# Table: maximum atomic spin moment, lattice parameter a and formation energy of crystals with the Heusler structure

This table covers 9 crystals with the Heusler structure. It shows maximum atomic spin moment, lattice parameter a and formation energy. These were computed with PBEsol, using VASP. Note on the mass column: it is taken from the formula, not from the calculations.

\begin{tabular}{lrrrr}
\hline
crystal & max. spin moment of an atom (μB) & a (Å) & formation energy (eV/atom) & mean atomic mass (u) \\
\hline
MnCu2Sb & 3.57 & 6.19 & 0.2519 & 75.95 \\
Mn2CoRh & 3.06 & 5.81 & 0.0035 & 67.93 \\
ZnFeCo2 & 2.58 & 5.61 & -0.0446 & 59.77 \\
CrBe2Co & 2.13 & 5.29 & -0.0524 & 32.24 \\
MnGaFe2 & 2.27 & 3.97 & -0.1373 & 59.09 \\
MnNi2P & 3.32 & 5.60 & -0.2210 & 50.82 \\
MnAlAu2 & 3.70 & 6.29 & -0.2406 & 118.97 \\
AlFeCo2 & 2.69 & 5.62 & -0.3528 & 50.17 \\
MnAlNi2 & 3.26 & 5.71 & -0.3827 & 49.83 \\
\hline
\end{tabular}

There is a tendency here. A larger lattice parameter a mostly means a larger maximum atomic spin moment. Compare Mn2CoRh with MnNi2P. Mn2CoRh has the larger lattice parameter a: 5.81 Å against 5.60 Å. Its maximum atomic spin moment is smaller, though: 3.06 μB against 3.32 μB. For the 6 crystals that contain manganese, the mean maximum atomic spin moment comes to 3.20 μB. For all other crystals, it comes to 2.47 μB.